The maximum shift of a host atom, outward shift of the neighbours and density of states near the Fermi level of point defects in crystals that contain germanium

This table holds calculated maximum shift of a host atom, outward shift of the neighbours and density of states near the Fermi level for 10 point defects in crystals that contain germanium. The method was PBEsol, run in GPAW 26.7.0.

```
crystal,crystal structure,defect,max. shift of a host atom (Å),mean outward shift of neighbours (Å),DOS within 0.4 eV of the Fermi level (states/eV per atom)
Ge3Sn,Cm,"Sn-on-Ge antisite (site 2 of 9), cell of 24 atoms",0.157,0.113,0.098
SiGeSn,P3m1,"Sn-on-Si antisite (next to 4 Sn), cell of 24 atoms",0.199,0.140,0.070
Si2Ge5Sn,P3m1,"Ge vacancy (next to 3 Si and 1 Sn), cell of 31 atoms",2.188,-0.540,0.232
Si14GeC,P3m1,"Si vacancy (site 3 of 14), cell of 47 atoms",0.652,-0.408,0.137
Na6GeSe,P-6m2,"Na vacancy (3-fold site), cell of 23 atoms",0.715,-0.100,0.222
Si2Ge3Sn,P3m1,"Si-on-Ge antisite (next to 1 Si and 3 Sn), cell of 24 atoms",0.038,-0.032,0.083
WMoSi3Ge,P4mm,"Mo-on-W antisite, cell of 24 atoms",0.004,-0.003,0.156
W2Mo2Si5Ge3,Pm,"Ge vacancy (next to 2 Ge, 1 Mo, 3 Si and 4 W), cell of 23 atoms",0.199,-0.056,0.392
Si3GeC2,C222,"Ge-on-Si antisite (next to 3 C and 1 Ge), cell of 24 atoms",0.085,0.072,0.115
Si4Ge2SnC3,P3m1,"Ge vacancy (3-fold site), cell of 29 atoms",0.503,-0.479,0.150
```

Crystals with a higher density of states near the Fermi level mostly have a smaller outward shift of the neighbours. The Ge vacancy in W2Mo2Si5Ge3 is an exception. Its density of states near the Fermi level is higher than that of the Ge vacancy in Si4Ge2SnC3, 0.392 states/eV per atom against 0.150 states/eV per atom. Yet its outward shift of the neighbours is larger, -0.056 Å against -0.479 Å. The density of states near the Fermi level ranges from 0.070 states/eV per atom for the Sn-on-Si antisite in SiGeSn to 0.392 states/eV per atom for the Ge vacancy in W2Mo2Si5Ge3.